**Results: Debye temperature, Poisson's ratio, elastic constant C44 and longitudinal speed of sound for crystals that contain gallium**

Below are the Debye temperature, Poisson's ratio, elastic constant C44 and longitudinal speed of sound for 15 crystals that contain gallium. All values are my own calculations, done with PET-MAD-S 1.6 in UPET 0.3.1. These calculations do not tell me whether all of these crystals can be made. Some of them exist only on paper.

```
crystal      structure  elastic Debye temperature (K)  Poisson's ratio  C44 (GPa)  longitudinal speed of sound (km/s)
AlGa2N3          I-4m2                         704.61            0.249        170                                 8.2
Ti2GaC            R-3m                         589.66            0.212         91                                 7.1
Al2GaP3           P3m1                         488.38            0.250         42                                 7.0
YGaN2            P-4m2                         389.09            0.361         49                                 6.1
GaP           wurtzite                         422.67            0.238         42                                 6.0
AlGa3TlP5          R3m                         359.78            0.262         37                                 5.3
Al3Ga4As7          R3m                         343.88            0.247         35                                 5.1
GaBiN2            R-3m                         322.24            0.373         69                                 5.0
Al2GaSbAs2       I-4m2                         319.59            0.260         45                                 5.0
AlGa4As5         I-4m2                         332.02            0.241         52                                 4.9
Al3GaSb2As2       P3m1                         306.68            0.266         27                                 4.9
Ga13C2            R-3m                         324.26            0.277         31                                 4.7
Ga2BSb3           P3m1                         291.71            0.240         35                                 4.4
GaIn6Sb2As5        R3m                         224.33            0.298         22                                 3.9
Ga5InSb6          P3m1                         233.57            0.261         23                                 3.9
```

On the whole, the elastic constant C44 is higher where the longitudinal speed of sound is higher. One pair that does not fit is Al2GaP3 (longitudinal speed of sound 7.0 km/s, elastic constant C44 42 GPa) and GaBiN2 (longitudinal speed of sound 5.0 km/s, elastic constant C44 69 GPa). The longitudinal speed of sound of Al2GaP3 is higher, and still its elastic constant C44 is lower. I get the highest elastic constant C44 for AlGa2N3, at 170 GPa, and the lowest elastic constant C44 for GaIn6Sb2As5, at 22 GPa. Among the entries, 3 crystals contain nitrogen. Their mean elastic constant C44 is 96 GPa, while the others average 40 GPa.